Crystals that contain phosphorus: Fermi velocity and volume per atom

The Fermi velocity and volume per atom shown here were obtained from PBE calculations in CP2K for 6 crystals that contain phosphorus.

```
crystal          mean Fermi velocity (×10⁵ m/s)  volume per atom (Å³)
Au2PCl (R3m)                               5.29                23.096
HfTiPC (P4/mmm)                            5.79                14.387
Al2SbP (P4/mmm)                            6.14                20.475
In2SbP (P4/mmm)                            7.15                25.673
Ga2SbP (P4/mmm)                            7.97                21.267
AlP (WC type)                             11.46                16.860
```

I looked for a link between Fermi velocity and volume per atom but found none that was clear in these data. The Fermi velocity ranged from 5.29 ×10⁵ m/s for Au2PCl to 11.46 ×10⁵ m/s for AlP. The series Al2SbP 6.14 ×10⁵ m/s, Ga2SbP 7.97 ×10⁵ m/s, In2SbP 7.15 ×10⁵ m/s replaced one element by the member below it in the same group, yet the Fermi velocity went up at some steps and down at others.